The data cover 13 point defects in crystals that contain zinc. For each one the table gives the distance to the site's neighbours and change in volume per atom. We calculated them with MACE-MPA-0+D3(BJ), using MACE.

```
crystal     crystal structure                      defect  mean distance to neighbours (Å)  change in volume (%)
MgZnSe2                  R-3m  In-doped, cell of 28 atoms                             2.75                 1.981
Zn6Te5Se                 P3m1                      20% Sb                             2.65                -0.610
Mg2Zn3HgS6               P3m1  In-doped, cell of 36 atoms                             2.52                 1.250
Zn5HgSe3S3               P3m1                      20% Al                             2.45                -0.211
Mg6ZnS7                  R-3m                    5.56% Al                             2.45                -0.591
Zn2HgSeS2                P3m1   P-doped, cell of 36 atoms                             2.43                -1.222
ZnPb3O4                  P4mm                    16.7% In                             2.16                -3.527
ZnIn4CdO8               F-43m   N-doped, cell of 28 atoms                             2.13                 0.607
Cu2ZnSnSe4              I-42m   O-doped, cell of 32 atoms                             2.07                -3.736
ZnF2                   rutile  Cu-doped, cell of 24 atoms                             2.05                -0.406
Zn5Cd2O7                  R3m                     14.3% N                             1.99                -0.242
MgZnCdO3                 P3m1                      25% Cu                             1.98                -0.410
MgZnSi2N4                  Pc   O-doped, cell of 32 atoms                             1.79                 0.496
```

Among these crystals, the change in volume per atom of In-doped MgZnSe2 is largest, at 1.981 %. The change in volume per atom of O-doped Cu2ZnSnSe4 is smallest, at -3.736 %. The change in volume per atom does not follow the distance to the site's neighbours in any clear way in these data. A similar distance to the site's neighbours does not mean a similar change in volume per atom. O-doped Cu2ZnSnSe4 and Cu-doped ZnF2 have 2.07 Å and 2.05 Å, but -3.736 % and -0.406 %. The 5 crystals that contain magnesium have a mean change in volume per atom of 0.545 %. The others have a mean of -1.168 %.